**Computed band gap and volume per atom across crystals of three elements**

Calculations with PBEsol in Quantum ESPRESSO give the band gap and volume per atom of 10 crystals of three elements, collected in the table below. The mean atomic mass is not a result of the calculations. It follows directly from the chemical formula.

| crystal | structure | mean atomic mass (u) | band gap (eV) | volume per atom (Å³) |
|---|---|---|---|---|
| NiPdPt | P3m1 | 120.1 | 0.00 | 13.545 |
| CoPd2Pt | P2/m | 116.7 | 0.00 | 13.849 |
| Ta3Mo3N4 | P4mm | 88.7 | 0.00 | 11.378 |
| Sn4SeS3 | Pm-3m | 81.2 | 0.00 | 24.361 |
| Ba2SO | Pnnm | 80.7 | 2.01 | 26.542 |
| Mg6Te5Se | P-3m1 | 71.9 | 0.39 | 24.810 |
| Mg2AuN | R3m | 64.9 | 0.00 | 14.182 |
| K5Br2Cl3 | R-3m | 46.2 | 4.52 | 31.912 |
| Al3InP4 | P-43m | 40.0 | 1.64 | 21.520 |
| CdSiO3 | C2/m | 37.7 | 0.66 | 9.910 |

As a rule, the band gap falls as the mean atomic mass rises in this table. The tendency has exceptions, among them Ba2SO and Mg2AuN. Although the mean atomic mass of Ba2SO is higher, at 80.7 u against 64.9 u, its band gap is larger: 2.01 eV against 0.00 eV. Although Sn4SeS3 and Ba2SO share nearly the same mean atomic mass (81.2 u and 80.7 u), they differ clearly in band gap, with 0.00 eV and 2.01 eV.